I calculated the maximum shift of a host atom, defect formation energy and outward shift of the neighbours of 13 titanium vacancies with MACE-MPA-0 in MACE, and the table below lists the results.

| crystal | crystal structure | defect | max. shift of a host atom (Å) | defect formation energy (eV) | mean outward shift of neighbours (Å) |
|---|---|---|---|---|---|
| ZrHfTi2O8 | Cmm2 | Ti vacancy (site 1 of 2), cell of 23 atoms | 0.855 | 14.357 | 0.256 |
| KLaTi2O6 | P4/mmm | Ti vacancy, cell of 39 atoms | 0.312 | 14.005 | 0.103 |
| ZrTiO4 | I-4m2 | Ti vacancy, cell of 29 atoms | 0.548 | 13.718 | 0.164 |
| BaSrTi2O6 | R3m | Ti vacancy (site 1 of 2), cell of 29 atoms | 0.295 | 13.516 | 0.207 |
| TiIrO4 | Cmmm | Ti vacancy, cell of 23 atoms | 0.219 | 8.592 | 0.170 |
| HfTi6N7 | C2/m | Ti vacancy (site 2 of 3), cell of 27 atoms | 0.126 | 3.397 | 0.063 |
| HfTiN | Pmn2_1 | Ti vacancy, cell of 23 atoms | 0.159 | 3.385 | 0.086 |
| TiNbCo4 | F-43m | Ti vacancy, cell of 23 atoms | 0.259 | 2.799 | −0.034 |
| Ti2Al12WMo | I4/mmm | Ti vacancy, cell of 31 atoms | 0.170 | 2.687 | −0.032 |
| TiIrSi2 | P2_1/m | Ti vacancy, cell of 31 atoms | 0.321 | 1.515 | −0.129 |
| Ti2SiGe | P2/m | Ti vacancy, cell of 23 atoms | 0.137 | 1.424 | −0.060 |
| TiZn | CsCl type | Ti vacancy, cell of 31 atoms | 0.190 | 1.249 | −0.190 |
| TiAlO3 | R3c | Ti vacancy, cell of 39 atoms | 0.194 | 0.078 | 0.125 |

Where the outward shift of the neighbours is larger, the defect formation energy is usually higher too. The rule is not strict. Compare the Ti vacancy in TiAlO3 and the Ti vacancy in TiNbCo4. The outward shift of the neighbours of the Ti vacancy in TiAlO3 is larger (0.125 Å against −0.034 Å), and still its defect formation energy is lower (0.078 eV against 2.799 eV). I split the table: the 6 crystals that contain oxygen average 10.711 eV in defect formation energy, the remaining ones 2.351 eV. For the record: neutral defects only, and energies relative to the pure elements for any atoms exchanged.